We calculated the mean nearest-neighbour distance and ionisation energy of 15 films that contain sulfur. The calculations used PBEsol and were run in VASP 6.6.1.

| crystal | crystal structure | film | mean nearest-neighbour distance (Å) | ionisation energy (eV) |
|---|---|---|---|---|
| NaLaS2(110) | I4_1/amd | 6.1 Å | 2.75 | 4.4 |
| BaZrS3(11-20) | P3m1 | 8.9 Å | 2.56 | 4.4 |
| Ge2TeS(11-20) | R3m | 6.0 Å | 2.48 | 4.8 |
| GaInTeS(100) | Pmn2_1 | 6.1 Å | 2.52 | 5.1 |
| CdBiS2Cl(001) | Pnma | 12.5 Å | 2.56 | 5.1 |
| HgPbS2(11-20) | R3m | 4.1 Å | 2.43 | 5.2 |
| Zn3TeSeS(100) | Imm2 | 6.1 Å | 2.38 | 5.2 |
| Hg4TeSeS2(010) | Cm | 10.8 Å | 2.56 | 5.3 |
| TiAg4S4(100) | I-42m | 8.8 Å | 2.34 | 5.3 |
| MgHg2Te2S(11-20) | P3m1 | 8.9 Å | 2.59 | 5.4 |
| Na3PS4(001) | I-43m | 6.9 Å | 2.33 | 5.9 |
| Zn2SeS(11-20) | P3m1 | 7.8 Å | 2.30 | 6.0 |
| MgCdS2(11-20) | R3m | 6.1 Å | 2.41 | 6.1 |
| MgZn3S4(100) | Pmn2_1 | 5.7 Å | 2.28 | 6.2 |
| Mg3Se2S(010) | Cmc2_1 | 3.6 Å | 2.41 | 6.2 |

As a tendency, the ionisation energy is lower in crystals whose mean nearest-neighbour distance is larger. MgHg2Te2S(11-20) and Ge2TeS(11-20) break the tendency. With 2.59 Å, MgHg2Te2S(11-20) has a larger mean nearest-neighbour distance than Ge2TeS(11-20), which has 2.48 Å. Yet the ionisation energy of MgHg2Te2S(11-20), 5.4 eV, is higher than that of Ge2TeS(11-20), 4.8 eV. Mg3Se2S(010) and Na3PS4(001) form one more exception. The mean nearest-neighbour distance is larger for Mg3Se2S(010) (2.41 Å) than for Na3PS4(001) (2.33 Å). The ionisation energy, however, is higher for Mg3Se2S(010). It is 6.2 eV, compared with 5.9 eV for Na3PS4(001). The mean nearest-neighbour distance is largest for NaLaS2(110) (2.75 Å) and smallest for MgZn3S4(100) (2.28 Å).